Computed effective electron mass, minimum direct gap, volume per atom and density for crystals that contain sulfur

We calculated the effective electron mass, minimum direct gap, volume per atom and density of 8 crystals that contain sulfur. The calculations used PBEsol and were run in VASP 6.6.1.

| crystal | electron mass (mₑ) | minimum direct gap (eV) | volume per atom (Å³) | density (g/cm³) |
|---|---|---|---|---|
| Zn2Pb2Te3S (Pm) | 0.118 | 0.342 | 29.08 | 6.9 |
| SrAgSBr (P4/nmm) | 0.334 | 1.210 | 24.78 | 5.2 |
| In2Se2S (Imm2) | 0.114 | 0.692 | 27.67 | 5.0 |
| LaCrS3 (R-3c) | 0.625 | 0.399 | 19.18 | 5.0 |
| AlCd2AgS4 (Pmn2_1) | 0.166 | 1.404 | 22.71 | 4.5 |
| Zn5CdS6 (R3m) | 0.162 | 1.562 | 20.09 | 4.4 |
| Mg10TeSe8S (Cm) | 0.190 | 1.804 | 26.40 | 3.3 |
| Mg6Cd2SeS7 (Cm) | 0.222 | 2.231 | 23.52 | 3.0 |

Crystals with a larger minimum direct gap mostly have a lower density. SrAgSBr and LaCrS3 go against this. SrAgSBr has a larger minimum direct gap (1.210 eV against 0.399 eV), yet its density is higher (5.2 g/cm³ against 5.0 g/cm³). The minimum direct gap ranges from 0.342 eV for Zn2Pb2Te3S to 2.231 eV for Mg6Cd2SeS7. Not every crystal here is known to exist. Some are only hypothetical, and the calculations cannot tell which can be made.